Calculated substitution energy, density of states near the Fermi level, distance to the site's neighbours and change in volume per atom for point defects in crystals that contain molybdenum

This table lists the substitution energy, density of states near the Fermi level, distance to the site's neighbours and change in volume per atom of 8 point defects in crystals that contain molybdenum, as calculated with r2SCAN+D3(BJ) in VASP.

\begin{tabular}{lrrrrrr}
\hline
crystal & crystal structure & defect & substitution energy (eV) & DOS within 0.4 eV of the Fermi level (states/eV per atom) & mean distance to neighbours (Å) & change in volume (\%) \\
\hline
TaMoSe4 & P-6m2 & Bi-doped, cell of 24 atoms & 2.10 & 0.27 & 3.001 & 0.9 \\
TiMoSe2S2 & P3m1 & Sb-doped, cell of 24 atoms & 1.79 & 0.31 & 2.950 & 0.9 \\
NbMo3S8 & Pmm2 & In-doped, cell of 24 atoms & 5.04 & 0.44 & 2.560 & 4.1 \\
TiMoS4 & R3m & As-doped, cell of 24 atoms & 2.44 & 0.25 & 2.557 & -0.6 \\
NbMoSe3S & P3m1 & Cl-doped, cell of 36 atoms & -0.70 & 0.33 & 2.545 & 0.0 \\
NbMo3Se8 & P-6m2 & S-doped, cell of 36 atoms & -0.38 & 0.22 & 2.411 & -0.5 \\
VMoS4 & P-6m2 & Al-doped, cell of 24 atoms & 2.35 & 0.29 & 2.395 & 0.7 \\
TaReMo2S8 & Pmm2 & N-doped, cell of 24 atoms & 1.37 & 0.36 & 2.000 & -0.8 \\
\hline
\end{tabular}

As a rule, a larger distance to the site's neighbours goes with a larger change in volume per atom in this table, though not in every case. Compared with Al-doped VMoS4, As-doped TiMoS4 has the larger distance to the site's neighbours (2.557 Å against 2.395 Å), yet its change in volume per atom, at -0.6 % against 0.7 %, is smaller. Neutral defects are assumed throughout, and the energies are for exchange of atoms with the pure elements.